A table of mean nearest-neighbour distance, surface energy and work function for films that contain zirconium

Calculations with PBEsol in GPAW 26.7.0 supply the mean nearest-neighbour distance, surface energy and work function of 8 films that contain zirconium, which the following table sets side by side.

\begin{tabular}{lrrrrr}
\hline
crystal & crystal structure & film & mean nearest-neighbour distance (Å) & surface energy (J/m²) & work function (eV) \\
\hline
ZrSiC2(11-20) & R3m & 4.9 Å & 1.93 & 1.772 & 3.65 \\
Zr2Ni(101) & I4/mcm & 6.0 Å & 2.59 & 1.973 & 3.65 \\
Zr2Si(101) & I4/mcm & 4.1 Å & 2.68 & 2.157 & 3.52 \\
ZrGe(100) & NiAs type & 9.4 Å & 2.69 & 1.622 & 4.20 \\
ZrGe2(010) & Cmcm & 22.3 Å & 2.69 & 1.454 & 4.28 \\
ZrWTe8(110) & P422 & 9.1 Å & 2.80 & 0.233 & 4.05 \\
ZrAg(100) & P4/nmm & 5.2 Å & 2.86 & 1.821 & 3.63 \\
ZrHf(11-20) & WC type & 6.3 Å & 2.98 & 1.944 & 3.20 \\
\hline
\end{tabular}

ZrHf(11-20) has the largest mean nearest-neighbour distance in the table, 2.98 Å, while ZrSiC2(11-20) has the smallest, 1.93 Å. In these crystals, the work function does not follow the mean nearest-neighbour distance in any clear way.